**Crystals of three elements and their calculated volume per atom and density**

The table below lists the volume per atom and density of 19 crystals of three elements, calculated at the GFN1-xTB level with tblite. The mean atomic mass given in the table follows from the composition alone and does not depend on the calculations.

| crystal | structure | mean atomic mass (u) | volume per atom (Å³) | density (g/cm³) |
|---|---|---|---|---|
| Pt2SeS | P4_2 | 125 | 18.8 | 11.1 |
| Ag2IBr | P4mm | 106 | 29.3 | 6.0 |
| In4As3N | P-43m | 87 | 24.6 | 5.9 |
| Si2Ge5Sn5 | Cm | 84 | 27.0 | 5.2 |
| In7AsP6 | Cm | 76 | 26.8 | 4.7 |
| Ge6SnC | Pm | 71 | 22.1 | 5.3 |
| Al3Ga5As8 | P3m1 | 64 | 23.1 | 4.6 |
| Si4GeSn2 | R3m | 60 | 24.7 | 4.1 |
| In3BP4 | R3m | 60 | 23.1 | 4.3 |
| Al3Ga2As5 | Imm2 | 60 | 22.6 | 4.4 |
| Be2TeSe | P-4m2 | 56 | 19.3 | 4.8 |
| Si5Ge2Sn | Pm | 51 | 23.6 | 3.6 |
| GaB3As4 | Pmm2 | 50 | 15.4 | 5.4 |
| V3WC4 | Pm-3m | 48 | 8.9 | 9.0 |
| HfTi3N4 | Cmmm | 47 | 9.3 | 8.4 |
| Al2AsP | Pmc2_1 | 40 | 21.4 | 3.1 |
| Al3InP4 | Pm | 40 | 22.7 | 2.9 |
| ZrSi3C4 | P3m1 | 28 | 12.6 | 3.7 |
| B4AsN3 | P3m1 | 20 | 7.7 | 4.3 |

A larger volume per atom is mostly found in crystals whose mean atomic mass is also higher. This trend does not hold for every pair, however. Of Pt2SeS and Si4GeSn2, Pt2SeS has the higher mean atomic mass (125 u against 60 u), yet its volume per atom (18.8 Å³) is smaller than that of Si4GeSn2 (24.7 Å³). A further exception concerns Ge6SnC and Si5Ge2Sn: although Ge6SnC has the higher mean atomic mass (71 u against 51 u), its volume per atom of 22.1 Å³ is smaller than the 23.6 Å³ found for Si5Ge2Sn. The largest volume per atom in the table is found for Ag2IBr, at 29.3 Å³, and the smallest for B4AsN3, at 7.7 Å³. A mean volume per atom of 13.9 Å³ is found for the 3 crystals that contain nitrogen, against 21.3 Å³ for the remaining crystals.